## Calculated bulk modulus, volume per atom and maximum zone-centre phonon frequency without LO shift of crystals that contain chromium

Calculated with MEAM in LAMMPS 22 Jul 2025, the bulk modulus, volume per atom and maximum zone-centre phonon frequency without LO shift of 8 crystals that contain chromium are collected in the table below.

```
crystal	structure	bulk modulus (GPa)	volume per atom (Å³)	max. phonon at Γ, no LO shift (cm⁻¹)
CrFeNi2	P4mm	176.9	11.5	270.90
Cr2Fe2Ni	Fmm2	180.4	11.7	268.19
CrNi3	P-6m2	181.6	11.2	280.93
CrFe2CoNi8	P4/mmm	186.9	11.2	299.57
Cr5Co	Cmmm	188.4	11.6	258.10
CrFe2Co2Ni7	P-4m2	189.8	11.2	298.82
Cr5Ni	Cmmm	191.8	11.7	281.11
CrCo3	R-3m	205.3	11.2	249.34
```

At 205.3 GPa, the bulk modulus of CrCo3 is the highest in the set. That of CrFeNi2, 176.9 GPa, is the lowest. Across this set, the volume per atom does not follow the bulk modulus in any clear way. The 4 crystals that contain cobalt have a mean bulk modulus of 192.6 GPa, the others one of 182.7 GPa.